Calculated volume per atom and density of states near the Fermi level for crystals of two elements

For 7 crystals of two elements, the table gives the volume per atom and density of states near the Fermi level as calculated in VASP at the PBEsol level.

```
crystal     structure  volume per atom (Å³)  DOS within 0.2 eV of the Fermi level (states/eV per atom)
PtSi           P4/nmm                14.326                                                       0.13
Si3C2              Cm                11.937                                                       0.13
Hg3Sb           Fm-3m                24.076                                                       0.48
Li2Sn    antifluorite                22.584                                                       0.64
W4N3           I4/mmm                10.954                                                       0.66
CuO              Cmce                10.076                                                       0.76
RuMo3          P2_1/m                15.029                                                       0.91
```

No clear trend links the density of states near the Fermi level to the volume per atom across these crystals. Of all entries, Hg3Sb has the largest volume per atom (24.076 Å³) and CuO the smallest volume per atom (10.076 Å³).